### Transverse speed of sound, refractive index and shear modulus across a set of crystals of space group Imm2 that contain oxygen

This section collects the transverse speed of sound, refractive index and shear modulus of 8 crystals of space group Imm2 that contain oxygen. Every value was obtained from PBEsol calculations carried out in VASP.

| crystal | transverse speed of sound (km/s) | long-wavelength refractive index | shear modulus (GPa) |
|---|---|---|---|
| ZrHfTiSiO8 | 4.1 | 2.3 | 103 |
| HfSiGeSnO8 | 3.8 | 2.1 | 103 |
| ZnSiO3 | 4.2 | 2.0 | 95 |
| Si2GeSnO8 | 4.8 | 2.0 | 129 |
| MgZnAl2Ga2O8 | 4.3 | 1.9 | 91 |
| CsRb5O6 | 1.6 | 1.7 | 10 |
| Na3PN2O6 | 2.2 | 1.6 | 10 |
| Na2LiN3O6 | 1.9 | 1.6 | 8 |

In these crystals, a higher refractive index generally goes along with a higher shear modulus. Comparing ZrHfTiSiO8 with Si2GeSnO8 shows a departure from the tendency: ZrHfTiSiO8 has the higher refractive index (2.3 versus 2.0) but the lower shear modulus (103 GPa versus 129 GPa). For the 4 crystals that contain silicon, the refractive index averages 2.1. The remaining entries average 1.7.